Calculated volume per atom, minimum optical phonon frequency and density of crystals of two elements

This table holds the volume per atom, minimum optical phonon frequency and density of 6 crystals of two elements. All values were computed in VASP at the PBEsol level.

| crystal | structure | volume per atom (Å³) | min. optical phonon at Γ (cm⁻¹) | density (g/cm³) |
|---|---|---|---|---|
| PtRh | P4/nmm | 14.260 | 89 | 17.3 |
| ZnGa | WC type | 16.211 | 42 | 6.9 |
| TaAg | P4/nmm | 17.260 | 115 | 13.9 |
| SrIn3 | Cu3Au type | 27.071 | 61 | 6.6 |
| BaGa2 | P6/mmm | 27.999 | 79 | 5.5 |
| Rb2S | Pnma | 34.098 | 31 | 3.3 |

Sorting by minimum optical phonon frequency roughly sorts by density as well, in the same direction. BaGa2 and ZnGa go the other way. Although the minimum optical phonon frequency of BaGa2 is higher (79 cm⁻¹ versus 42 cm⁻¹), its density of 5.5 g/cm³ is lower than the 6.9 g/cm³ found for ZnGa. No crystal here has a minimum optical phonon frequency above that of TaAg, which is 115 cm⁻¹, and none has one below that of Rb2S, which is 31 cm⁻¹.